## Phosphorus-doped crystals that contain arsenic: distance to the site's neighbours and change in volume per atom

Here are distance to the site's neighbours and change in volume per atom for 11 phosphorus-doped crystals that contain arsenic. None of these are measured. They were calculated with MACE-MPA-0 in MACE 0.3.16.

```json
[
  {"crystal": "Sb2As2Te5Se", "crystal structure": "Cm", "defect": "P-doped, cell of 30 atoms", "mean distance to neighbours (Å)": 2.99, "change in volume (%)": 0.374},
  {"crystal": "Cu4SbAs", "crystal structure": "P4mm", "defect": "P-doped, +2.25% biaxial strain in the (001) plane, cell of 24 atoms", "mean distance to neighbours (Å)": 2.65, "change in volume (%)": -0.791},
  {"crystal": "Al5InAs6", "crystal structure": "P-3m1", "defect": "P-doped, cell of 36 atoms", "mean distance to neighbours (Å)": 2.57, "change in volume (%)": -0.789},
  {"crystal": "Ga3In3SbAs5", "crystal structure": "Cm", "defect": "P-doped, cell of 36 atoms", "mean distance to neighbours (Å)": 2.50, "change in volume (%)": -0.743},
  {"crystal": "GaIn5As3N3", "crystal structure": "P31m", "defect": "P-doped, cell of 36 atoms", "mean distance to neighbours (Å)": 2.48, "change in volume (%)": -0.592},
  {"crystal": "Al4AsN3", "crystal structure": "P-43m", "defect": "P-doped, cell of 32 atoms", "mean distance to neighbours (Å)": 2.47, "change in volume (%)": 4.884},
  {"crystal": "MgSiAs2", "crystal structure": "I-42d", "defect": "P-doped, cell of 32 atoms", "mean distance to neighbours (Å)": 2.43, "change in volume (%)": -0.838},
  {"crystal": "AlAs", "crystal structure": "zinc blende", "defect": "P-doped, cell of 32 atoms", "mean distance to neighbours (Å)": 2.40, "change in volume (%)": -0.749},
  {"crystal": "NiAsSe", "crystal structure": "P2_13", "defect": "P-doped, cell of 24 atoms", "mean distance to neighbours (Å)": 2.36, "change in volume (%)": -1.280},
  {"crystal": "FeReAs", "crystal structure": "P-62m", "defect": "P-doped, cell of 27 atoms", "mean distance to neighbours (Å)": 2.17, "change in volume (%)": -1.022},
  {"crystal": "Li2NbAsO6", "crystal structure": "R3", "defect": "P-doped, cell of 40 atoms", "mean distance to neighbours (Å)": 1.75, "change in volume (%)": -1.544}
]
```

Sort the crystals by distance to the site's neighbours. The change in volume per atom then mostly rises along the list. So a larger distance to the site's neighbours tends to go with a larger change in volume per atom. Compare P-doped Cu4SbAs with P-doped Al4AsN3. P-doped Cu4SbAs has the larger distance to the site's neighbours: 2.65 Å against 2.47 Å. Its change in volume per atom is smaller, though: -0.791 % against 4.884 %.